We report the isotopically pure lattice thermal conductivity at 300 K, elastic constant C11, bulk modulus and Debye temperature of 6 crystals that contain antimony, calculated at the PET-MAD-S 1.6 level with UPET 0.3.1.

| crystal | lattice thermal conductivity at 300 K, single isotopes (W/(m K)) | C11 (GPa) | bulk modulus (GPa) | elastic Debye temperature (K) |
|---|---|---|---|---|
| B3SbAsP | 178.91 | 289.5 | 134.61 | 630.6 |
| Al3SbAsP | 31.70 | 114.3 | 64.22 | 364.8 |
| Ga3SbAsP | 21.61 | 116.0 | 61.72 | 315.9 |
| Al3Ga3Sb5As | 25.77 | 98.1 | 53.60 | 276.3 |
| AlGa2InSb4 | 14.51 | 85.5 | 47.23 | 237.4 |
| In3SbAsP | 11.69 | 87.9 | 53.10 | 228.4 |

A higher Debye temperature is, for the most part, accompanied by a higher isotopically pure lattice thermal conductivity at 300 K. Comparing Ga3SbAsP with Al3Ga3Sb5As illustrates a departure from the trend. With a Debye temperature of 315.9 K against 276.3 K, Ga3SbAsP might be expected to follow the pattern, yet its isotopically pure lattice thermal conductivity at 300 K of 21.61 W/(m K) is lower than the 25.77 W/(m K) found for Al3Ga3Sb5As.